Listed here are the defect formation energy and maximum shift of a host atom of 9 point defects in crystals that contain arsenic. Each value was computed with PBEsol in Quantum ESPRESSO.

```json
[
  {"crystal": "In8As5P3", "crystal structure": "Pm", "defect": "As vacancy (site 2 of 5), cell of 31 atoms", "defect formation energy (eV)": 2.284, "max. shift of a host atom (Å)": 0.6},
  {"crystal": "In4As3P", "crystal structure": "R3m", "defect": "In vacancy (site 3 of 4), cell of 31 atoms", "defect formation energy (eV)": 3.746, "max. shift of a host atom (Å)": 0.5},
  {"crystal": "AlInAsP", "crystal structure": "R3m", "defect": "In-on-P antisite, cell of 28 atoms", "defect formation energy (eV)": 3.228, "max. shift of a host atom (Å)": 0.3},
  {"crystal": "TaAs", "crystal structure": "I4_1md", "defect": "Ta-on-As antisite, cell of 36 atoms", "defect formation energy (eV)": 5.436, "max. shift of a host atom (Å)": 0.2},
  {"crystal": "Cu2As", "crystal structure": "P4/nmm", "defect": "As vacancy, cell of 23 atoms", "defect formation energy (eV)": 1.544, "max. shift of a host atom (Å)": 0.1},
  {"crystal": "NaZnAs", "crystal structure": "P4/nmm", "defect": "As-on-Zn antisite, +2.25% biaxial strain in the (001) plane, cell of 24 atoms", "defect formation energy (eV)": 1.767, "max. shift of a host atom (Å)": 0.1},
  {"crystal": "Al3As2P", "crystal structure": "P3m1", "defect": "P-on-Al antisite (next to 1 As and 3 P), +1.2% biaxial strain in the (0001) plane, cell of 24 atoms", "defect formation energy (eV)": 2.570, "max. shift of a host atom (Å)": 0.1},
  {"crystal": "B3AsP2", "crystal structure": "Pmm2", "defect": "B vacancy (site 3 of 4), cell of 23 atoms", "defect formation energy (eV)": 2.791, "max. shift of a host atom (Å)": 0.1},
  {"crystal": "K2Be2AsP", "crystal structure": "P-6m2", "defect": "Be-on-As antisite, cell of 24 atoms", "defect formation energy (eV)": 4.752, "max. shift of a host atom (Å)": 0.0}
]
```

The defect formation energy ranges from 1.544 eV for the As vacancy in Cu2As to 5.436 eV for the Ta-on-As antisite in TaAs. Sorting these crystals by defect formation energy gives no clear order in maximum shift of a host atom.

The defects carry no charge. Atoms are exchanged with the pure elements in the energies given.